# Survey of mean nearest-neighbour distance and surface energy across films that contain nitrogen

For 16 films that contain nitrogen, the mean nearest-neighbour distance and surface energy were calculated with MACE-MPA-0 using MACE 0.3.16, and the results are collected in the table below.

| crystal | crystal structure | film | mean nearest-neighbour distance (Å) | surface energy (J/m²) |
|---|---|---|---|---|
| InAlN2(010) | Pmc2_1 | 11.6 Å | 1.958 | 1.44 |
| LiSi2N3(110) | Cmc2_1 | 9.2 Å | 1.761 | 1.78 |
| TaWN2(11-20) | P3m1 | 6.1 Å | 1.982 | 1.07 |
| ZrTi4N5(001) | Immm | 22.8 Å | 2.099 | 2.40 |
| ZrHf3N4(100) | Imm2 | 6.3 Å | 2.150 | 2.15 |
| ZrTaCN(11-20) | P3m1 | 7.9 Å | 2.161 | 2.55 |
| Nb2MoCN2(11-20) | P-6m2 | 7.4 Å | 2.116 | 2.16 |
| YScN2(010) | C2/m | 6.6 Å | 2.134 | 1.95 |
| LuTiN2(110) | P4/mmm | 8.9 Å | 2.133 | 1.05 |
| AlWN2(11-20) | P3m1 | 7.4 Å | 1.901 | 1.46 |
| Hf2TiN3(001) | Immm | 9.4 Å | 2.147 | 2.46 |
| AlN(10-10) | P6_3/mmc | 14.3 Å | 1.890 | 1.71 |
| Sc3AlN4(11-20) | R-3m | 4.6 Å | 2.051 | 2.62 |
| Ti2N2O(010) | Cmc2_1 | 9.0 Å | 1.840 | 1.22 |
| Ta2NbN3(010) | Imm2 | 13.5 Å | 2.032 | 2.20 |
| InN(001) | rock salt | 7.1 Å | 2.340 | 0.77 |

The surface energy ranges from 0.77 J/m² for InN(001) up to 2.62 J/m² for Sc3AlN4(11-20). The mean nearest-neighbour distance and the surface energy do not appear to be related in any consistent way here.